### Calculated shear modulus, maximum zone-centre phonon frequency without LO shift and elastic constant C44 of crystals that contain titanium

For 11 crystals that contain titanium, the shear modulus, maximum zone-centre phonon frequency without LO shift and elastic constant C44 were calculated with PET-OMat-S using UPET and are given below.

| crystal | shear modulus (GPa) | max. phonon at Γ, no LO shift (cm⁻¹) | C44 (GPa) |
|---|---|---|---|
| Ti6PdPt (P4/mmm) | 25 | 244.7 | 21.03 |
| TiAl2Ag (R3m) | 36 | 316.9 | 33.86 |
| TiAgGe (I4/mmm) | 45 | 264.2 | 37.27 |
| Li3Ti2Ir3B (R3m) | 57 | 698.7 | 32.39 |
| Y3Ti3Al2C2 (P4mm) | 61 | 682.9 | 59.04 |
| TiTa2Ru3 (P4/mmm) | 72 | 263.8 | 74.93 |
| Ti4Sn2CN (P-3m1) | 78 | 612.7 | 90.33 |
| TiNi9Mo2 (R3m) | 80 | 267.1 | 66.88 |
| TiTa2Nb2N5 (R-3m) | 87 | 518.3 | 153.92 |
| Ti2RuC2N (P-3m1) | 123 | 670.4 | 171.24 |
| TiV2MoN4 (P3m1) | 226 | 652.0 | 224.07 |

The elastic constant C44 ranges from 21.03 GPa for Ti6PdPt to 224.07 GPa for TiV2MoN4. The elastic constant C44 and the shear modulus tend to rise together: a higher elastic constant C44 usually comes with a higher shear modulus. The tendency fails for TiAl2Ag and Li3Ti2Ir3B. Although TiAl2Ag has the higher elastic constant C44, 33.86 GPa against 32.39 GPa, its shear modulus of 36 GPa is lower than the 57 GPa of Li3Ti2Ir3B. A mean elastic constant C44 of 159.89 GPa is found for the 4 crystals that contain nitrogen, against 46.49 GPa for the remaining ones.